**Minimum optical phonon frequency, density and maximum zone-centre phonon frequency without LO shift for a set of crystals that contain indium**

Listed here are 14 crystals that contain indium together with their minimum optical phonon frequency, density and maximum zone-centre phonon frequency without LO shift. The calculations used MACE-MPA-0+D3(BJ) as implemented in MACE. Mean atomic masses come straight from the formulas, not from the calculations.

| crystal | structure | min. optical phonon at Γ (cm⁻¹) | mean atomic mass (u) | density (g/cm³) | max. phonon at Γ, no LO shift (cm⁻¹) |
|---|---|---|---|---|---|
| AlInO3 | P6_3/mmc | 92.55 | 38 | 5.71 | 745.22 |
| InAlSb2 | P-4m2 | 50.45 | 96 | 5.06 | 293.96 |
| ScAlInN3 | P3m1 | 127.94 | 38 | 5.90 | 634.47 |
| BaNaIn3P4 | P-43m | 49.58 | 70 | 4.01 | 368.16 |
| Ga5InP6 | Cm | 56.56 | 54 | 4.23 | 379.17 |
| AlInCu2O4 | P-3m1 | 44.00 | 42 | 5.78 | 732.45 |
| Al3In2As3P2 | R3m | 40.30 | 60 | 4.19 | 420.90 |
| In2TeSe | P-6m2 | 15.54 | 109 | 5.59 | 205.61 |
| Hf2In2O7 | C2/m | 35.68 | 64 | 6.91 | 840.53 |
| In2CuAuO4 | C2/m | 64.07 | 69 | 7.88 | 574.58 |
| ScAl2InS6 | Cm | 45.92 | 41 | 3.30 | 427.96 |
| In2SiGeO7 | Cm | 96.71 | 40 | 5.25 | 1023.81 |
| AlGaIn3Sb5 | R3m | 25.46 | 105 | 5.40 | 300.48 |
| ScGa2InO6 | R3 | 146.37 | 40 | 5.98 | 631.22 |

Minimum optical phonon frequency ranges from 15.54 cm⁻¹ for In2TeSe up to 146.37 cm⁻¹ for ScGa2InO6. On the whole, mean atomic mass runs against minimum optical phonon frequency: where the minimum optical phonon frequency is higher, the mean atomic mass tends to be lower.

Compare InAlSb2 with Al3In2As3P2. InAlSb2 has the higher minimum optical phonon frequency, 50.45 cm⁻¹ against 40.30 cm⁻¹, and still its mean atomic mass of 96 u is higher than the 60 u of Al3In2As3P2. Averaged over the 3 crystals that contain scandium, the minimum optical phonon frequency is 106.74 cm⁻¹. The remaining crystals average 51.90 cm⁻¹.